We calculated the maximum atomic spin moment and density of states near the Fermi level for 8 films that contain iridium with PBEsol in VASP 6.6.1. The results are given in the table.

| crystal | crystal structure | film | max. spin moment of an atom (μB) | DOS within 0.2 eV of the Fermi level (states/eV per atom) |
|---|---|---|---|---|
| AlCoAgIr(110) | – | 8 Å, Ag at the surface | 1.46 | 1.00 |
| Al13Co6Ni3Ag2Ir6(110) | – | 8 Å, Ag at the surface | 1.14 | 0.57 |
| Co2Ir3(001) | – | 10 Å, Co at the surface | 1.80 | 1.34 |
| CoIr2(100) | Immm | 4.0 Å | 1.71 | 1.66 |
| Cs2IrCl6(111) | Fm-3m | 11.7 Å | 0.60 | 0.77 |
| Co3IrRu2(100) | – | 9 Å, Ir at the surface | 1.48 | 1.41 |
| AlCoNiIr(110) | – | 8 Å, Ni at the surface | 1.50 | 1.25 |
| Co5Ir(010) | Cmmm | 15.8 Å | 1.77 | 1.52 |

Reading down the column, we found the highest density of states near the Fermi level for CoIr2(100) (1.66 states/eV per atom) and the lowest density of states near the Fermi level for Al13Co6Ni3Ag2Ir6(110) (0.57 states/eV per atom). On the whole, the density of states near the Fermi level was higher where the maximum atomic spin moment was larger. Comparing Co2Ir3(001) with CoIr2(100) gave a counterexample. The maximum atomic spin moment of Co2Ir3(001), 1.80 μB, was larger than that of CoIr2(100), 1.71 μB, whereas its density of states near the Fermi level, 1.34 states/eV per atom, was lower than the 1.66 states/eV per atom found for CoIr2(100). For the 3 entries that contain aluminium, the mean density of states near the Fermi level came to 0.94 states/eV per atom, whereas the other entries gave 1.34 states/eV per atom.